Results for gallium vacancies: outward shift of the neighbours, defect formation energy and maximum shift of a host atom

The table below lists outward shift of the neighbours, defect formation energy and maximum shift of a host atom for 6 gallium vacancies, all calculated with PBEsol in VASP 6.6.1.

```
crystal     crystal structure                                      defect  mean outward shift of neighbours (Å)  defect formation energy (eV)  max. shift of a host atom (Å)
GaAlP2                  P-4m2                Ga vacancy, cell of 31 atoms                                -0.114                           4.7                           0.11
SrGa2                  P6/mmm                Ga vacancy, cell of 23 atoms                                 0.058                           0.8                           0.06
Al3Ga2InN6               P3m1  Ga vacancy (site 2 of 2), cell of 35 atoms                                 0.228                           7.3                           0.23
VGaC2                     R3m                Ga vacancy, cell of 27 atoms                                 0.110                           5.8                           0.17
GaSb              zinc blende                Ga vacancy, cell of 31 atoms                                -0.390                           1.8                           0.39
Ga5Pd                  I4/mcm  Ga vacancy (9-fold site), cell of 23 atoms                                -0.070                           0.5                           0.60
```

Sorting the table by maximum shift of a host atom does not bring the defect formation energy into any clear order. The defects are neutral, and their energies are for atoms exchanged with the pure elements.